# Band gap and density of crystals that contain potassium

We calculated the band gap and density of 9 crystals that contain potassium with PBEsol, using VASP 6.6.1. The results are listed below.

| crystal | structure | band gap (eV) | density (g/cm³) |
|---|---|---|---|
| K2AuSbCl6 | Fm-3m | 0.00 | 3.5 |
| K2ZrO3 | Pnma | 3.77 | 3.4 |
| K2ZnF4 | I4/mmm | 4.25 | 3.4 |
| K2TaCl6 | Fm-3m | 0.00 | 3.3 |
| K3IO | Pm-3m | 1.08 | 3.0 |
| KLiNbCl6 | F-43m | 0.00 | 2.6 |
| KLiCrCl6 | F-43m | 0.00 | 2.5 |
| CsK3Cl4 | Pm-3m | 4.56 | 2.4 |
| K2O | rutile | 0.68 | 2.1 |

Of all entries, K2AuSbCl6 has the highest density (3.5 g/cm³) and K2O the lowest density (2.1 g/cm³). No clear trend links the density to the band gap across these crystals.

Not all of these crystals are necessarily possible to make, and calculations of this kind cannot decide this. Some exist only on paper.